## Calculated mean nearest-neighbour distance, effective electron mass and minimum direct gap of crystals that contain tin

I've put the mean nearest-neighbour distance, effective electron mass and minimum direct gap of 13 crystals that contain tin into the table below. The figures come from r2SCAN calculations run in VASP. Just to be clear, the mean atomic masses are not computed results but are simply derived from the formulae.

| crystal | mean nearest-neighbour distance (Å) | electron mass (mₑ) | mean atomic mass (u) | minimum direct gap (eV) |
|---|---|---|---|---|
| Mg2SiSnO6 (R3) | 1.8778 | 0.4 | 29 | 4.453 |
| ZrGe2SnO6 (Pm) | 1.9485 | 0.7 | 45 | 3.236 |
| Sn3N4 (I-43d) | 2.0570 | 0.1 | 59 | 0.561 |
| Ba3ZrSn2O9 (P4/mmm) | 2.2421 | 0.3 | 59 | 2.542 |
| Si4Ge5Sn (Cm) | 2.4172 | 0.2 | 59 | 0.800 |
| Ag3SnP7 (P2_1/m) | 2.3100 | 0.4 | 60 | 0.885 |
| HfSnO4 (P-42_1m) | 2.0654 | 0.4 | 60 | 3.352 |
| Ba2Sn3PbO9 (P4/mmm) | 2.2241 | 0.2 | 65 | 2.388 |
| CaCdSn6S8 (P-42m) | 2.7144 | 0.5 | 70 | 0.410 |
| ZrSnPb2O6 (Pmm2) | 2.1101 | 0.4 | 72 | 3.251 |
| K2SnBr6 (P2_1/c) | 2.7868 | 0.7 | 75 | 2.218 |
| CsSnBrCl2 (P4/mmm) | 3.0443 | 0.1 | 80 | 0.704 |
| SnSe2 (I-42d) | 2.5483 | 0.3 | 92 | 1.684 |

The table suggests that the mean nearest-neighbour distance tends to be larger in crystals whose mean atomic mass is higher, at least as a rule. Take ZrSnPb2O6 and Si4Ge5Sn, which do not fit: the mean atomic mass of ZrSnPb2O6 is higher (72 u, against 59 u for Si4Ge5Sn), whilst its mean nearest-neighbour distance is smaller (2.1101 Å, against 2.4172 Å).